Crystals of space group Cmc2_1 that contain nitrogen and their density, band gap and mean nearest-neighbour distance

For 10 crystals of space group Cmc2_1 that contain nitrogen, the density, band gap and mean nearest-neighbour distance were calculated with r2SCAN, using the unnamed code, and the results are collected in the following table. The mean atomic mass is included for reference. It is derived from the formula, not from the calculations.

```
crystal  density (g/cm³)  mean atomic mass (u)  band gap (eV)  mean nearest-neighbour distance (Å)
Si2N2O             2.804                  20.0            5.6                                1.663
HC2N3              3.224                  11.2            5.0                                1.309
Al2GaN3            4.275                  27.6            3.9                                1.895
Ga3PN2             5.358                  44.7            2.3                                2.031
Mg2SbN3            4.354                  35.4            2.0                                2.006
Ga3P2N             4.702                  47.5            1.9                                2.100
AlIn2N3            6.080                  49.8            1.4                                1.981
Sc3BN4             3.645                  25.2            1.1                                1.863
WMo2N3            11.570                  69.6            0.0                                2.161
CrMo2N3            8.431                  47.7            0.0                                2.088
```

The mean nearest-neighbour distance is largest for WMo2N3, at 2.161 Å, and smallest for HC2N3, at 1.309 Å. In general, a higher mean atomic mass goes together with a larger mean nearest-neighbour distance. AlIn2N3 and Ga3PN2 form an exception: with mean atomic mass values of 49.8 u and 44.7 u, the mean nearest-neighbour distance of AlIn2N3 (1.981 Å) is smaller than that of Ga3PN2 (2.031 Å).